# Values of density, mean nearest-neighbour distance and band gap for crystals that contain gallium

This table contains calculated density, mean nearest-neighbour distance and band gap for 14 crystals that contain gallium. Method: LDA. Code: CP2K. Mean atomic mass: computed from the formula, independent of the calculations.

```json
[
  {"crystal": "GaGeSbTe4 (I-4m2)", "density (g/cm³)": 6.50, "mean atomic mass (u)": 111, "mean nearest-neighbour distance (Å)": 2.88, "band gap (eV)": 0.00},
  {"crystal": "GaIn3Te4 (I-42m)", "density (g/cm³)": 6.60, "mean atomic mass (u)": 116, "mean nearest-neighbour distance (Å)": 2.86, "band gap (eV)": 0.00},
  {"crystal": "GaMoO4 (Cmmm)", "density (g/cm³)": 6.18, "mean atomic mass (u)": 38, "mean nearest-neighbour distance (Å)": 1.93, "band gap (eV)": 0.00},
  {"crystal": "Ga3Sb2As (I-4m2)", "density (g/cm³)": 5.64, "mean atomic mass (u)": 88, "mean nearest-neighbour distance (Å)": 2.54, "band gap (eV)": 0.00},
  {"crystal": "Ga2InAs3 (P3m1)", "density (g/cm³)": 5.52, "mean atomic mass (u)": 80, "mean nearest-neighbour distance (Å)": 2.46, "band gap (eV)": 0.00},
  {"crystal": "GaIn2SbAs2 (P3m1)", "density (g/cm³)": 5.69, "mean atomic mass (u)": 95, "mean nearest-neighbour distance (Å)": 2.57, "band gap (eV)": 0.00},
  {"crystal": "Al2GaB3P3N3 (P-62m)", "density (g/cm³)": 2.83, "mean atomic mass (u)": 24, "mean nearest-neighbour distance (Å)": 1.81, "band gap (eV)": 0.16},
  {"crystal": "Ga2InN3 (P-3m1)", "density (g/cm³)": 7.95, "mean atomic mass (u)": 49, "mean nearest-neighbour distance (Å)": 2.15, "band gap (eV)": 0.25},
  {"crystal": "Ga2Ag2Se3S (C2)", "density (g/cm³)": 5.68, "mean atomic mass (u)": 78, "mean nearest-neighbour distance (Å)": 2.37, "band gap (eV)": 0.34},
  {"crystal": "YSc3Ga3N7 (R3m)", "density (g/cm³)": 5.93, "mean atomic mass (u)": 38, "mean nearest-neighbour distance (Å)": 2.18, "band gap (eV)": 0.58},
  {"crystal": "Ga2Ge2O5 (P-3m1)", "density (g/cm³)": 5.93, "mean atomic mass (u)": 41, "mean nearest-neighbour distance (Å)": 2.10, "band gap (eV)": 0.63},
  {"crystal": "GaBAs2 (I-42d)", "density (g/cm³)": 5.56, "mean atomic mass (u)": 58, "mean nearest-neighbour distance (Å)": 2.17, "band gap (eV)": 0.82},
  {"crystal": "Al2Ga4As3P3 (Cm)", "density (g/cm³)": 4.29, "mean atomic mass (u)": 54, "mean nearest-neighbour distance (Å)": 2.37, "band gap (eV)": 1.07},
  {"crystal": "GaAg2BSe2S2 (C2)", "density (g/cm³)": 5.57, "mean atomic mass (u)": 65, "mean nearest-neighbour distance (Å)": 2.14, "band gap (eV)": 1.10}
]
```

Crystals with a larger mean nearest-neighbour distance tend to have a higher mean atomic mass. The trend does not hold for YSc3Ga3N7 relative to GaAg2BSe2S2: mean nearest-neighbour distance 2.18 Å against 2.14 Å, mean atomic mass 38 u against 65 u. The crystal with the larger mean nearest-neighbour distance thus has the lower mean atomic mass. The mean nearest-neighbour distance ranges from 1.81 Å for Al2GaB3P3N3 to 2.88 Å for GaGeSbTe4.